**Notes on volume per atom and density in crystals of two elements**

Calculated volume per atom and density for 8 crystals of two elements (PBE, the unnamed code). The column of mean atomic mass was worked out from the formulae, not calculated.

```
crystal    structure  mean atomic mass (u)  volume per atom (Å³)  density (g/cm³)
Te2I3           P4mm                 127.2                  44.2              4.8
PbS             I4mm                 119.6                  27.1              7.3
Sr3Bi          P-62m                 118.0                  55.7              3.5
Rh16H          P-6m2                  96.9                  13.5             11.9
MnSb       NiAs type                  88.3                  17.6              8.3
InP            P-3m1                  72.9                  21.7              5.6
Si2Ge    cubic Laves                  42.9                  16.4              4.3
Be7Te            P-6                  23.8                  12.8              3.1
```

- Sr3Bi has the largest volume per atom, at 55.7 Å³. Be7Te has the smallest, at 12.8 Å³.
- The volume per atom broadly follows the mean atomic mass: a higher mean atomic mass usually comes with a larger volume per atom.
- Against the trend, Rh16H has a volume per atom of 13.5 Å³, smaller than the 21.7 Å³ of InP, even though its mean atomic mass of 96.9 u is higher than the 72.9 u of InP.
- PbS and Sr3Bi have nearly the same mean atomic mass (119.6 u and 118.0 u) but clearly different volumes per atom (27.1 Å³ and 55.7 Å³).